### Computed mean nearest-neighbour distance, surface energy, work function and density of states near the Fermi level of films with (110) faces

All values in the following table come from PW91 calculations in SIESTA 5.4.2 and give the mean nearest-neighbour distance, surface energy, work function and density of states near the Fermi level of 10 films with (110) faces.

```
crystal,crystal structure,film,mean nearest-neighbour distance (Å),surface energy (J/m²),work function (eV),DOS within 0.2 eV of the Fermi level (states/eV per atom)
AgAu(110),P4/mmm,12.3 Å,2.91,1.1,4.4,0.3
ScAg(110),CsCl type,9.7 Å,2.89,1.2,3.1,1.1
Au(110),bcc,9.3 Å,2.86,1.1,5.1,0.3
TiW4(110),C2/m,8.4 Å,2.60,3.5,4.0,0.9
ZrNi(110),Cmcm,9.4 Å,2.59,2.1,2.3,0.8
NiW(110),P4/mmm,11.3 Å,2.58,2.9,3.9,0.9
Ni2CuIr(110),Pmmm,8.4 Å,2.54,2.3,5.0,1.7
Cu(110),fcc,10.1 Å,2.52,1.9,4.2,0.3
Co2NiIr(110),Pmmm,4.2 Å,2.46,2.4,4.8,1.4
Ti2CN(110),P4/mmm,4.2 Å,2.08,1.7,3.1,0.4
```

The work function ranges from 2.3 eV for ZrNi(110) up to 5.1 eV for Au(110). No clear trend links the surface energy to the work function in the data shown here.